For 8 point defects in crystals that contain indium we calculated the outward shift of the neighbours, maximum shift of a host atom, density of states near the Fermi level and defect formation energy with PBEsol, running VASP, and the results are summarised below.

```
crystal,crystal structure,defect,mean outward shift of neighbours (Å),max. shift of a host atom (Å),DOS within 0.4 eV of the Fermi level (states/eV per atom),defect formation energy (eV)
YInPt,P-62m,"Pt vacancy (next to 6 In and 3 Y), cell of 26 atoms",-0.1,0.3,0.6,1.80
Ti2InN3,P-3m1,"In-on-Ti antisite, cell of 24 atoms",0.1,0.1,0.3,5.52
LaInPt4,I-4m2,"In vacancy, +1% biaxial strain in the (001) plane, cell of 23 atoms",0.0,0.2,0.4,0.98
GaIn3Sb2As2,Pm,"In vacancy (site 1 of 3), cell of 31 atoms",-0.5,0.8,0.2,1.51
GaIn2Te3,P-3m1,"Te-on-In antisite, cell of 24 atoms",0.1,0.1,0.4,0.90
InAgTeS,R3m,"Ag-on-Te antisite, cell of 28 atoms",-0.1,0.2,0.3,0.89
Mg3In,Cu3Au type,"In vacancy, cell of 31 atoms",0.0,0.0,0.4,1.49
In2SbP,R3m,"Sb vacancy, cell of 27 atoms",-0.3,0.7,0.1,1.39
```

The maximum shift of a host atom generally runs against the outward shift of the neighbours: where one is larger, the other is usually smaller. One exception is the In-on-Ti antisite in Ti2InN3, whose outward shift of the neighbours of 0.1 Å is larger than the 0.0 Å of the In vacancy in Mg3In, whilst its maximum shift of a host atom, 0.1 Å, is larger than 0.0 Å.